Results for crystals that contain platinum: formation energy and density

For 8 crystals that contain platinum, the table gives the formation energy and density, all calculated in CP2K at the optB88-vdW level.

```
crystal           formation energy (eV/atom)  density (g/cm³)
PtSn3Se3S5 (Pm)                       -0.435              5.5
TaPtTe2Se2 (Pm)                       -0.397              8.5
PtMoTe4 (P2/m)                        -0.082              8.1
TiPtSi2 (Pmn2_1)                      -0.542              7.9
TaPtS4 (P2/m)                         -0.813              6.9
TaPtTe4 (P2/m)                        -0.206              8.4
ZrPtS4 (C2/m)                         -1.123              5.5
TaPtSe4 (P2/m)                        -0.496              8.1
```

In most cases, the crystals with a higher formation energy also show a higher density. Not every pair fits. The formation energy of PtSn3Se3S5 is higher than that of TiPtSi2 (-0.435 eV/atom against -0.542 eV/atom), and still the density of PtSn3Se3S5 is lower (5.5 g/cm³ against 7.9 g/cm³). The mean density is 6.0 g/cm³ across the 3 crystals that contain sulfur, compared with 8.2 g/cm³ across the others. Here the density rises steadily as one element moves down its group: TaPtS4 6.9 g/cm³, TaPtSe4 8.1 g/cm³, TaPtTe4 8.4 g/cm³.